Computed effective electron mass, mean nearest-neighbour distance, formation energy and band gap for crystals of space group P4/mmm that contain oxygen

I computed the effective electron mass, mean nearest-neighbour distance, formation energy and band gap of 15 crystals of space group P4/mmm that contain oxygen at the r2SCAN level with VASP 6.6.1, and the table below summarizes the values.

```
crystal     electron mass (mₑ)  mean nearest-neighbour distance (Å)  formation energy (eV/atom)  band gap (eV)
SrCaHf2O6                  0.5                                 2.21                      -3.654            4.3
BaSrZrHfO6                 0.5                                 2.24                      -3.680            3.9
Ba3ZrHf2O9                 0.5                                 2.26                      -3.720            3.9
KHf2BiO6                   0.5                                 2.20                      -2.902            2.7
KZr2BiO6                   0.5                                 2.22                      -2.787            2.5
La2YAlO6                   0.7                                 2.11                      -3.431            2.3
Sr3Ti2SnO9                 0.7                                 2.13                      -3.151            2.3
Ba3ZrSn2O9                 0.3                                 2.24                      -2.890            2.2
Ba3Ti2SnO9                 0.7                                 2.17                      -3.129            2.2
CaZrAl2O6                  0.6                                 1.97                      -3.279            2.2
LaLu2YO6                   0.7                                 2.27                      -3.264            1.5
Sr2TiPbO6                  0.2                                 2.15                      -2.630            0.7
LaMgNO                     0.3                                 2.34                      -1.964            0.6
KHf2InO6                   0.4                                 2.18                      -2.796            0.5
NaHf2AlO6                  0.3                                 2.14                      -2.658            0.4
```

As a rule, though with some exceptions, I find a smaller band gap for crystals whose formation energy is higher. This does not hold for KZr2BiO6 and LaLu2YO6. Although the formation energy of KZr2BiO6 is higher (-2.787 eV/atom compared with -3.264 eV/atom), its band gap of 2.5 eV is larger than the 1.5 eV of LaLu2YO6. I find a mean band gap of 3.0 eV for the 4 crystals that contain barium, and 1.8 eV for the rest.